Calculated values of substitution energy, distance to the site's neighbours and change in volume per atom are given for 9 gallium-doped crystals. All calculations were carried out in MACE 0.3.16 at the MACE-MPA-0 level.

\begin{tabular}{lrrrrr}
\hline
crystal & crystal structure & defect & substitution energy (eV) & mean distance to neighbours (Å) & change in volume (\%) \\
\hline
Si5Sn3 & Amm2 & Ga-doped, cell of 32 atoms & -0.415 & 2.5333 & -1.77 \\
ZnSe & zinc blende & Ga-doped, cell of 32 atoms & 0.686 & 2.4828 & -0.19 \\
HfB2 & P6/mmm & Ga-doped, cell of 24 atoms & 3.442 & 1.9960 & 4.63 \\
YAl2 & cubic Laves & Ga-doped, cell of 24 atoms & -0.097 & 2.7895 & -0.31 \\
Mg3Al2O6 & R3m & Ga-doped, cell of 44 atoms & 2.715 & 1.9213 & 0.76 \\
CoNiSi2 & Pmc2\_1 & Ga-doped, cell of 32 atoms & 0.790 & 2.4784 & 0.86 \\
MgZnO2 & R-3m & Ga-doped, cell of 28 atoms & 0.509 & 2.0869 & 0.72 \\
TiSiO4 & Cmmm & Ga-doped, cell of 24 atoms & 4.774 & 1.9848 & 0.68 \\
Cr3Ge2 & P-6m2 & Ga-doped, cell of 30 atoms & 0.009 & 2.4110 & 0.56 \\
\hline
\end{tabular}

Among the listed crystals, the substitution energy of Ga-doped TiSiO4 is highest and that of Ga-doped Si5Sn3 is lowest, with 4.774 eV and −0.415 eV respectively. For most crystals in the table, a larger distance to the site's neighbours is accompanied by a lower substitution energy. An exception to this tendency is Ga-doped ZnSe: its distance to the site's neighbours is larger than that of Ga-doped Cr3Ge2 (2.4828 Å against 2.4110 Å), yet its substitution energy is higher (0.686 eV against 0.009 eV). The defect energies are calculated for neutral defects, with atoms exchanged with the pure elements.